# Calculated values: shear modulus, longitudinal speed of sound and density of crystals of space group P2/m

All values below are calculated results, not measurements: shear modulus, longitudinal speed of sound and density of 7 crystals of space group P2/m, obtained with PET-MAD-S 1.6+D3(BJ) using UPET.

```
crystal      shear modulus (GPa)  longitudinal speed of sound (km/s)  density (g/cm³)
Si3GeO8                      200                               10.64              4.9
HfSi3O8                      181                                9.21              6.1
ZrSi3O8                      176                               10.36              4.7
YSc2AlN4                     138                                8.86              4.8
YSc2GaN4                     122                                8.07              5.4
Zr3HfSn4S16                   27                                4.35              4.3
ScAg2SbS4                     20                                4.33              5.3
```

Longitudinal speed of sound tends to follow shear modulus: the entries with a higher shear modulus mostly show a higher longitudinal speed of sound. Compare HfSi3O8 with ZrSi3O8: shear modulus 181 GPa against 176 GPa, so HfSi3O8 has the higher shear modulus. Its longitudinal speed of sound, 9.21 km/s, is still lower than the 10.36 km/s of ZrSi3O8. 3 of the crystals contain oxygen. Their mean shear modulus is 186 GPa, compared with 77 GPa for the rest.